### Calculated density of states near the Fermi level and degree of spin polarisation near the Fermi level of crystals that contain strontium

The table below lists the calculated density of states near the Fermi level and degree of spin polarisation near the Fermi level of 13 crystals that contain strontium, obtained with PBE+U in GPAW. The crystal structures used here had previously been relaxed with PBEsol. Keep in mind that the mean atomic mass follows from the formula alone.

```
crystal                    DOS within 0.2 eV of the Fermi level (states/eV per atom)  degree of spin polarisation (%)  mean atomic mass (u)
Sr2VBiO6 (P4/mmm)                                                               0.05                             2.65                 53.12
SrFeTeO (Cmcm)                                                                  0.06                            19.29                 71.77
Sr2VFeO6 (P4/mmm)                                                               0.12                           100.00                 37.80
SrFeO3 (cubic perovskite)                                                       0.14                            63.90                 38.29
SrFeCO2 (P4/mmm)                                                                0.20                            33.87                 37.49
SrCaVO4 (I4mm)                                                                  0.23                           100.00                 34.66
SrFeNO2 (P4/mmm)                                                                0.38                            92.75                 37.89
Sr2FeCoO6 (P4/mmm)                                                              0.41                            46.19                 38.60
SrCoCO2 (P4/mmm)                                                                0.42                            46.93                 38.11
Sr2MnCoO6 (P4/mmm)                                                              0.47                            47.09                 38.51
Sr2FeCuO6 (Fm-3m)                                                               0.48                            32.17                 39.06
SrCoO3 (cubic perovskite)                                                       0.50                            57.83                 38.91
Sr2FeCoO6 (Fm-3m)                                                               0.50                            59.90                 38.60
```

For Sr2VFeO6 the mean atomic mass is 37.80 u, for Sr2MnCoO6 it is 38.51 u, nearly equal. Their degree of spin polarisation near the Fermi level, however, is 100.00 % and 47.09 % respectively. If the rows are compared pairwise, the one with the higher mean atomic mass usually has the lower degree of spin polarisation near the Fermi level. Compare Sr2FeCoO6 (Fm-3m) with SrFeCO2. With 38.60 u against 37.49 u, Sr2FeCoO6 (Fm-3m) has the higher mean atomic mass, and still its degree of spin polarisation near the Fermi level is higher: 59.90 % against 33.87 %. Calculations of this kind do not show whether all of these crystals can be made, and some of them exist only on paper.